For 8 crystals of space group Pmn2_1 that contain nitrogen, the band gap, density and mean nearest-neighbour distance were calculated with PBEsol. The program used was VASP 6.6.1. The table below shows the results. The mean atomic mass in the table is not a result of the calculations. It follows directly from the chemical formula.

```
crystal  band gap (eV)  density (g/cm³)  mean nearest-neighbour distance (Å)  mean atomic mass (u)
ScBN2            0.710             4.02                               1.6511                    21
GaAl3N4          3.336             4.01                               1.8964                    26
BeSiN2           3.711             3.19                               1.7119                    16
HfAlN            0.000             9.37                               2.0743                    73
ScAlN2           1.229             3.57                               1.9661                    25
ScInN2           1.516             5.26                               2.1043                    47
ScGaN2           2.788             4.69                               1.9799                    36
TaVCN            0.000            10.80                               2.1262                    64
```

The density is highest for TaVCN, at 10.80 g/cm³, and lowest for BeSiN2, at 3.19 g/cm³. As a rule of thumb for this table, the higher the density, the higher the mean atomic mass. Not every pair of crystals follows it.

The tendency does not hold for ScBN2 and GaAl3N4. For ScBN2, the density is 4.02 g/cm³ and the mean atomic mass is 21 u. For GaAl3N4, they are 4.01 g/cm³ and 26 u. So ScBN2 has the higher density but the lower mean atomic mass. Mean atomic mass in u, divided by volume per atom in Å³, and multiplied by 1.6605, gives the density in g/cm³. This is all that density depends on. The series ScBN2 4.02 g/cm³, ScAlN2 3.57 g/cm³, ScGaN2 4.69 g/cm³, ScInN2 5.26 g/cm³ differs in one element only, which moves down a group of the periodic table. Along the series the density goes up at some steps and down at others. If we take the 4 crystals that contain scandium, their average density is 4.38 g/cm³. The remaining crystals average 6.84 g/cm³.